The table below lists the calculated ionisation energy, mean nearest-neighbour distance, surface energy and electron affinity of 15 films that contain palladium. All values were obtained with r2SCAN in VASP.

```
crystal          crystal structure    film  ionisation energy (eV)  mean nearest-neighbour distance (Å)  surface energy (J/m²)  electron affinity (eV)
Rb2PdCl6(111)                Fm-3m   5.7 Å                     7.0                                2.567                    0.1                     5.3
PdAs2O6(11-20)               P-31m   9.8 Å                     6.8                                1.821                    0.9                     6.4
Cs2PdI6(100)                I4/mmm   4.6 Å                     6.0                                2.974                    0.1                     4.9
PdF2(001)                   rutile   3.5 Å                     5.7                                1.926                    0.6                     5.5
PdSe2(001)                    Pa-3   6.2 Å                     5.3                                2.468                    0.2                     5.2
PdPtAs4(001)                P2_1/c   6.0 Å                     5.1                                2.404                    0.9                     4.8
PdP2(100)                     C2/c   5.9 Å                     5.1                                2.223                    1.0                     4.9
PdAs2(001)                    Pa-3   6.0 Å                     5.0                                2.397                    0.8                     4.9
PdTeSe(11-20)                 P3m1   3.9 Å                     4.8                                2.511                    0.4                     4.1
Ti2PdPtSi2(100)             Pmn2_1   3.8 Å                     4.6                                2.495                    2.1                     4.5
Na2PdC2(11-20)               P-3m1   8.9 Å                     3.7                                1.895                    0.5                     2.9
Rb2Pd3Se4(010)                Fddd   5.7 Å                     3.6                                2.588                    0.7                     3.5
Sr2PdO3(010)                  Immm   7.9 Å                     3.4                                2.169                    1.2                     3.0
Ba2PdO3(001)                  Immm  13.2 Å                     2.4                                2.259                    0.5                     2.0
Rb2PdC2(11-20)               P-3m1   5.3 Å                     1.4                                2.074                    0.3                     0.4
```

When the crystals are compared pairwise, the one with the larger electron affinity mostly has the higher ionisation energy too. Against this trend, PdSe2(001) has a larger electron affinity than Cs2PdI6(100) (5.2 eV versus 4.9 eV), and still the ionisation energy of PdSe2(001) is lower: 5.3 eV against 6.0 eV. Among these crystals, Rb2PdCl6(111) has the highest ionisation energy (7.0 eV), while Rb2PdC2(11-20) has the lowest (1.4 eV).